### Films with (100) faces that contain arsenic: calculated work function and density of states near the Fermi level

The work function and density of states near the Fermi level of 8 films with (100) faces that contain arsenic have been calculated with PBEsol, using VASP 6.6.1. The results are collected in the following table.

| crystal | crystal structure | film | work function (eV) | DOS within 0.2 eV of the Fermi level (states/eV per atom) |
|---|---|---|---|---|
| ThCo2As2(100) | P4/nmm | 6.2 Å | 4.0 | 0.94 |
| Co2W2BAs(100) | Pmn2_1 | 5.1 Å | 4.8 | 0.90 |
| LaRu2As2(100) | I4/mmm | 6.3 Å | 4.1 | 0.76 |
| MoAs2(100) | I4/mmm | 5.0 Å | 4.3 | 0.59 |
| WAs2(100) | C2/m | 11.9 Å | 4.7 | 0.57 |
| Cu2As(100) | P4/nmm | 5.6 Å | 4.8 | 0.51 |
| Ga2Pd4SbAs(100) | – | 7 Å, As at the surface | 4.7 | 0.49 |
| Al3InAs4(100) | I4/mmm | 5.4 Å | 4.9 | 0.45 |

Of all entries, ThCo2As2(100) has the highest density of states near the Fermi level, at 0.94 states/eV per atom, while Al3InAs4(100) has the lowest, at 0.45 states/eV per atom. Crystals with a higher density of states near the Fermi level tend to have a smaller work function. An exception is found in Co2W2BAs(100) and MoAs2(100): the density of states near the Fermi level of Co2W2BAs(100) is higher (0.90 states/eV per atom against 0.59 states/eV per atom), yet its work function is larger (4.8 eV against 4.3 eV).